# Crystals that contain aluminium, band gap, formation energy and mean nearest-neighbour distance

For 9 crystals that contain aluminium I calculated the band gap, formation energy and mean nearest-neighbour distance with MS2, using GPAW 26.7.0. The results are in the table below.

```
crystal    structure  band gap (eV)  formation energy (eV/atom)  mean nearest-neighbour distance (Å)
TiAl2W          Cmmm           0.00                       -0.19                               2.7407
AlPd       CsCl type           0.00                       -0.89                               2.6421
AlGaSbP         P3m1           0.00                       -0.25                               2.4538
Al2GaAsP2       Imm2           1.76                       -0.61                               2.3848
AlGeP           P3m1           0.98                       -0.45                               2.3783
AlGa3P4        P-43m           1.98                       -0.50                               2.3710
Al3GaP4        P-43m           2.02                       -0.68                               2.3707
GaAlP2           R3m           1.94                       -0.59                               2.3706
YScAl2N4        P4mm           0.55                       -1.41                               1.9951
```

Where the mean nearest-neighbour distance is larger, the band gap is usually smaller. One case against the trend: for AlGa3P4 the mean nearest-neighbour distance is 2.3710 Å and the band gap is 1.98 eV, for YScAl2N4 the mean nearest-neighbour distance is 1.9951 Å and the band gap is 0.55 eV. The larger mean nearest-neighbour distance here comes with the larger band gap. Averaged over the 6 crystals that contain phosphorus, the band gap is 1.45 eV, against 0.18 eV for the rest.